Comparing distance to the site's neighbours and maximum atomic spin moment in point defects in crystals that contain oxygen

We calculated the distance to the site's neighbours and maximum atomic spin moment of 9 point defects in crystals that contain oxygen with r2SCAN, using GPAW 26.7.0. The results are shown in the table below.

| crystal | crystal structure | defect | mean distance to neighbours (Å) | max. spin moment of an atom (μB) |
|---|---|---|---|---|
| Y3TiO6 | P-62m | 16.7% P | 2.27 | 0.000 |
| ZrHfGe2O8 | I-4 | In-doped, cell of 24 atoms | 2.03 | 0.085 |
| ZnO | zinc blende | 6.25% N | 1.93 | 0.158 |
| SiGeN2O | P2_1 | 25% As | 2.34 | 0.325 |
| Zr3TiO8 | I-42m | F-doped, cell of 24 atoms | 2.27 | 0.410 |
| BaAlBO3F2 | P-62c | 25% La | 2.82 | 0.427 |
| Ba2LaNbO6 | C2/m | 16.7% Cl | 2.65 | 0.642 |
| Zr3GeO8 | I-42m | Ta-doped, cell of 24 atoms | 1.97 | 0.650 |
| Ba2HfRuO6 | Fm-3m | 16.7% N | 2.05 | 1.662 |

It is natural to ask whether the maximum atomic spin moment and the distance to the site's neighbours are linked. For the crystals in this table, there is no clear sign that they are. We can split the table into two groups. The 3 crystals that contain barium have an average maximum atomic spin moment of 0.910 μB, and the other crystals average 0.271 μB. Ba2LaNbO6 with 16.7% Cl and Ta-doped Zr3GeO8 have nearly the same maximum atomic spin moment, 0.642 μB and 0.650 μB, but their distance to the site's neighbours differs clearly: 2.65 Å against 1.97 Å. Of all the crystals in the table, Ba2HfRuO6 with 16.7% N has the largest maximum atomic spin moment, at 1.662 μB, and Y3TiO6 with 16.7% P has the smallest maximum atomic spin moment, at 0.000 μB.